### Fermi velocity and degree of spin polarisation near the Fermi level computed for crystals that contain chromium

Calculations with PBEsol in VASP 6.6.1 yielded the Fermi velocity and degree of spin polarisation near the Fermi level of 14 crystals that contain chromium, which are listed below.

```
crystal,structure,mean Fermi velocity (×10⁵ m/s),degree of spin polarisation (%)
CrFeN2,P-4m2,1.898,0.9
CrPt,P4/mmm,3.626,31.2
CrAgTeSe,R3m,3.679,97.2
Cr2CN,P4/mmm,2.556,27.4
CrAgO2,R-3m,1.714,85.1
CrGeTeSe,R3m,6.663,98.9
MnCrSbP,P3m1,2.561,1.9
CrFeCoNi,Pmm2,2.729,3.6
CaCrO2,P4/mmm,2.289,54.8
VCrSb2,P-3m1,2.474,40.4
Cr2SbTe,P-6m2,3.900,27.1
MnCrBiP,P3m1,2.792,3.3
CrNi3,Fm-3m,1.984,32.8
CrAs,NiAs type,3.696,22.0
```

The degree of spin polarisation near the Fermi level is highest for CrGeTeSe (98.9 %) and lowest for CrFeN2 (0.9 %). In the present data, the Fermi velocity gives no reliable indication of the degree of spin polarisation near the Fermi level. For the 3 crystals that contain tellurium, the mean degree of spin polarisation near the Fermi level amounts to 74.4 %. The remaining crystals average 27.6 %. Despite a similar Fermi velocity, 3.679 ×10⁵ m/s for CrAgTeSe and 3.696 ×10⁵ m/s for CrAs, the two crystals differ considerably in degree of spin polarisation near the Fermi level: 97.2 % and 22.0 %.